## Data on crystals that contain germanium: elastic constant C11, elastic constant C44, elastic constant C33 and volume per atom

Each of the 9 crystals that contain germanium below appears with its elastic constant C11, elastic constant C44, elastic constant C33 and volume per atom, computed with PET-OMat-S in UPET 0.3.1.

| crystal | C11 (GPa) | C44 (GPa) | C33 (GPa) | volume per atom (Å³) |
|---|---|---|---|---|
| Co3Ni4Ge4 (P3m1) | 268 | 37 | 261 | 12.371 |
| Ni3Mo3SiGe2 (P-6) | 305 | 119 | 273 | 13.381 |
| Ni3PtGe4 (R3) | 136 | 21 | 154 | 14.082 |
| VMo4Si2Ge (I4/mcm) | 389 | 95 | 336 | 14.405 |
| Ga2GeC (P6_3/mmc) | 72 | 19 | 144 | 14.799 |
| Zr10Ge7 (P-31m) | 227 | 57 | 192 | 19.666 |
| YScGe (I4/mmm) | 108 | 41 | 149 | 23.428 |
| MgGeAsP (R3m) | 57 | 21 | 105 | 24.489 |
| GeSn (P3m1) | 74 | 22 | 91 | 30.191 |

In general, a higher elastic constant C33 goes with a smaller volume per atom in this table, though not in every case. Compared with Co3Ni4Ge4, VMo4Si2Ge has the higher elastic constant C33 (336 GPa against 261 GPa), but its volume per atom, 14.405 Å³, is larger than the 12.371 Å³ of Co3Ni4Ge4.

For volume per atom, the extremes are GeSn with 30.191 Å³ and Co3Ni4Ge4 with 12.371 Å³. Split by whether they contain nickel, the crystals give mean values of volume per atom of 13.278 Å³ for the 3 that do and 21.163 Å³ for those that do not.